This table holds calculated work function and density of states near the Fermi level for 8 films that contain vanadium. The method is PBE, the program GPAW. The structures were relaxed beforehand with PBEsol.

```
crystal,crystal structure,film,work function (eV),DOS within 0.2 eV of the Fermi level (states/eV per atom)
VS2(100),rutile,14.2 Å,5.71,0.799
VNiPt(001),–,"8 Å, Pt at the surface",5.08,1.075
VIr(110),–,"8 Å, Ir at the surface",4.79,1.323
VSe(10-10),NiAs type,15.8 Å,4.52,0.983
VP(11-20),NiAs type,12.4 Å,4.41,0.775
VC(11-20),WC type,9.8 Å,3.83,0.695
TiVCN(11-20),R3m,8.8 Å,3.77,0.417
Ta2VC3(110),I4/mmm,4.4 Å,3.44,0.444
```

The density of states near the Fermi level is highest for VIr(110) and lowest for TiVCN(11-20), at 1.323 states/eV per atom and 0.417 states/eV per atom. As a rule, where the work function is larger, the density of states near the Fermi level is higher too.

Exceptions exist. For VS2(100), the work function is 5.71 eV and the density of states near the Fermi level 0.799 states/eV per atom, for VIr(110) they are 4.79 eV and 1.323 states/eV per atom, so the work function of VS2(100) is larger while its density of states near the Fermi level is lower. Averaged over the 3 crystals that contain carbon, the density of states near the Fermi level is 0.519 states/eV per atom, against 0.991 states/eV per atom for the others.